Mean nearest-neighbour distance, density and transverse speed of sound for crystals that contain indium

The table lists mean nearest-neighbour distance, density and transverse speed of sound for 17 crystals that contain indium, calculated with PBEsol in SIESTA 5.4.2.

```
crystal,structure,mean nearest-neighbour distance (Å),density (g/cm³),transverse speed of sound (km/s)
In2Rh,antifluorite,2.734,8.778,1.9
LaIn3,Cu3Au type,3.332,7.671,2.0
ZnIn2,fluorite,2.821,7.083,1.5
La3In,Cu3Au type,3.541,7.029,1.8
Li2InPb,Heusler,2.974,6.888,1.6
AlInO3,R-3c,1.948,6.291,3.8
ScInO3,R32,2.102,5.606,3.5
In2SbAs,P-4m2,2.717,5.553,2.0
GaInSb2,P3m1,2.713,5.536,2.0
Sc3InN4,P4/mmm,2.225,5.456,5.1
In3As2P,I-4m2,2.612,5.240,2.3
ScInN2,P-4m2,2.115,5.197,2.9
InCuSeS,P3m1,2.395,5.158,1.8
InP,R-3m,2.402,4.663,2.6
LiInSe2,I-42d,2.554,4.431,1.7
AlInF6,R-3,1.863,4.400,3.0
AlInS2,Pmn2_1,2.386,4.045,2.5
```

Of all crystals here, Sc3InN4 has the highest transverse speed of sound and ZnIn2 the lowest. Crystals with a higher transverse speed of sound mostly have a smaller mean nearest-neighbour distance. LaIn3 does not fit this trend. Its transverse speed of sound is higher than that of LiInSe2 (2.0 km/s against 1.7 km/s), yet its mean nearest-neighbour distance is larger (3.332 Å against 2.554 Å). A further exception: In2SbAs has a higher transverse speed of sound than InCuSeS, 2.0 km/s against 1.8 km/s, but its mean nearest-neighbour distance is larger, 2.717 Å against 2.395 Å. The 3 crystals that contain scandium have a mean transverse speed of sound of 3.8 km/s, the others one of 2.2 km/s.